I calculated the maximum zone-centre phonon frequency without LO shift, minimum optical phonon frequency and formation energy of 9 crystals that contain antimony with PBE in VASP and list the results in the table below.

```
crystal      structure  max. phonon at Γ, no LO shift (cm⁻¹)  min. optical phonon at Γ (cm⁻¹)  formation energy (eV/atom)
B2SbP             P3m1                                 733.4                           141.18                       0.154
GaSbN2            P3m1                                 633.9                            68.76                       0.232
AlSbP2             R3m                                 471.2                            55.99                      −0.087
AlIn5Sb6            Cm                                 282.0                            30.79                      −0.118
KMgSb           P4/nmm                                 259.6                            73.41                      −0.592
CaMg2Sb2         P-3m1                                 240.5                            74.77                      −0.717
Ga3InSb2As2       Cmm2                                 217.7                            50.35                      −0.193
In3SbAs2         I-4m2                                 193.4                            42.33                      −0.183
Cs3Sb            Fm-3m                                  64.9                            33.77                      −0.343
```

Crystals with a higher maximum zone-centre phonon frequency without LO shift tend to have a higher formation energy as well. Compare KMgSb and In3SbAs2. The maximum zone-centre phonon frequency without LO shift of KMgSb is higher (259.6 cm⁻¹ against 193.4 cm⁻¹), but its formation energy is lower (−0.592 eV/atom against −0.183 eV/atom), contrary to the tendency. GaSbN2 shows the highest formation energy in the table, 0.232 eV/atom, while CaMg2Sb2 shows the lowest, −0.717 eV/atom.